## Films with (100) faces that contain oxygen and their calculated surface energy and mean nearest-neighbour distance

For 11 films with (100) faces that contain oxygen, the surface energy and mean nearest-neighbour distance given in the table were obtained from MACE-MPA-0 calculations performed with MACE.

| crystal | crystal structure | film | surface energy (J/m²) | mean nearest-neighbour distance (Å) |
|---|---|---|---|---|
| HfTiO4(100) | P-42_1m | 4.8 Å | 0.79 | 1.870 |
| Ga2O3(100) | C2/m | 6.1 Å | 0.39 | 1.885 |
| Ta2O5(100) | Cmmm | 3.9 Å | 0.54 | 1.892 |
| MgTa2O6(100) | P4_2/mnm | 9.5 Å | 0.98 | 1.938 |
| RhIrO4(100) | Cmmm | 6.4 Å | 1.24 | 1.953 |
| CaMnO3(100) | Pnma | 8.0 Å | 0.94 | 1.976 |
| ZrO2(100) | I4_1/amd | 8.1 Å | 0.76 | 2.034 |
| ZrHfO4(100) | Pmmn | 7.1 Å | 0.87 | 2.036 |
| Sc2O3(100) | C2/m | 22.6 Å | 1.04 | 2.050 |
| In2O3(100) | C2/m | 6.4 Å | 0.50 | 2.100 |
| LaZnPO(100) | P4/nmm | 8.0 Å | 0.87 | 2.339 |

Of all entries, LaZnPO(100) shows the largest mean nearest-neighbour distance, 2.339 Å, and HfTiO4(100) the smallest, 1.870 Å. No systematic connection between the surface energy and the mean nearest-neighbour distance is apparent in these data.